# Computed densities of states near the Fermi level for crystals that contain copper

This table covers 14 crystals that contain copper. Its columns give the densities of states near the Fermi level, computed with r2SCAN using VASP 6.6.1. The atoms were not relaxed in these runs. That step had been done before, with PBE. The mean atomic mass needs no calculation of this kind. You can read it off the formula.

```
crystal,structure,DOS within 0.2 eV of the Fermi level (states/eV per atom),mean atomic mass (u)
Cu2Ir,CdI2 type,0.702,106
Al3Ni3CuPt,P4mm,0.417,64
Al3Cu3Ir2,P-6m2,0.390,82
Al3NiCuIr,P4mm,0.217,66
Al4CuPt,I422,0.371,61
Al2NiCu,R3m,0.440,44
Al2Cu,I4/mcm,0.324,39
In2CuSn,P4/mmm,0.405,103
MgCuNCl,I-4m2,0.642,34
LaCuAg,P-6m2,0.668,103
CoNi2Cu,P-6m2,0.986,60
AlCu,C2/m,0.203,45
Ti2Al3Cu,Cm,0.691,40
ZrCuPb,P6_3/mmc,0.354,121
```

CoNi2Cu has the highest density of states near the Fermi level here, 0.986 states/eV per atom. AlCu has the lowest, 0.203 states/eV per atom. Put the density of states near the Fermi level next to the mean atomic mass. No clear pattern shows up in this set. Look at the 8 crystals that contain aluminium. On average their density of states near the Fermi level is 0.382 states/eV per atom. For the rest it is 0.626 states/eV per atom.